## Maximum zone-centre phonon frequency without LO shift, elastic constant C12 and density of crystals of space group I-4m2

For 9 crystals of space group I-4m2, the maximum zone-centre phonon frequency without LO shift, elastic constant C12 and density were calculated with SevenNet-0 in SevenNet and collected in the table below.

| crystal | max. phonon at Γ, no LO shift (cm⁻¹) | C12 (GPa) | density (g/cm³) |
|---|---|---|---|
| InAu2Pd | 119 | 119.26 | 14.159 |
| GaIn4Sb3As2 | 208 | 29.05 | 5.364 |
| CoNiCuRu | 227 | 191.04 | 9.877 |
| In2CuPSe2 | 285 | 31.42 | 5.191 |
| Ga2CuPSe2 | 305 | 39.53 | 4.946 |
| Al2CuPSe2 | 391 | 38.56 | 3.911 |
| HfVNiSi2 | 500 | 194.53 | 7.845 |
| HfTiCN | 651 | 143.12 | 9.418 |
| La2Ti3PdO10 | 656 | 71.77 | 5.649 |

The table showed a tendency for crystals of higher elastic constant C12 to have a higher density. The tendency did not hold for HfVNiSi2 and InAu2Pd. With a higher elastic constant C12 (194.53 GPa against 119.26 GPa), HfVNiSi2 nevertheless had the lower density of the two (7.845 g/cm³ against 14.159 g/cm³). Ga2CuPSe2 and GaIn4Sb3As2 likewise did not follow the tendency: with 39.53 GPa against 29.05 GPa, Ga2CuPSe2 had the higher elastic constant C12, while its density was lower, at 4.946 g/cm³ against 5.364 g/cm³ for GaIn4Sb3As2. HfVNiSi2 showed the highest elastic constant C12 in the table (194.53 GPa), while the lowest elastic constant C12, 29.05 GPa, was found for GaIn4Sb3As2.